For 7 crystals that contain hafnium, the table lists Young's modulus, bulk modulus and minimum direct gap. These are calculated values, obtained with PBE+D3(BJ) in GPAW 26.7.0.

| crystal | Young's modulus (GPa) | bulk modulus (GPa) | minimum direct gap (eV) |
|---|---|---|---|
| HfPI (P3m1) | 58.98 | 33.32 | 2.0 |
| ZrHfS4 (P-3m1) | 69.47 | 40.33 | 1.4 |
| HfPtS4 (P2/m) | 63.44 | 41.87 | 0.9 |
| HfS2 (Pa-3) | 108.75 | 113.63 | 0.7 |
| HfPtSe2S2 (Pm) | 62.55 | 41.79 | 0.7 |
| ZrHf3Se2S6 (Pm) | 67.37 | 38.98 | 0.7 |
| HfS2 (I-42d) | 22.62 | 17.34 | 2.3 |

If you compare two crystals, the one with the higher bulk modulus usually has the smaller minimum direct gap. There are exceptions, such as HfPtS4 compared with ZrHf3Se2S6. The bulk modulus is higher for HfPtS4, at 41.87 GPa rather than 38.98 GPa, and yet the minimum direct gap is larger, at 0.9 eV rather than 0.7 eV.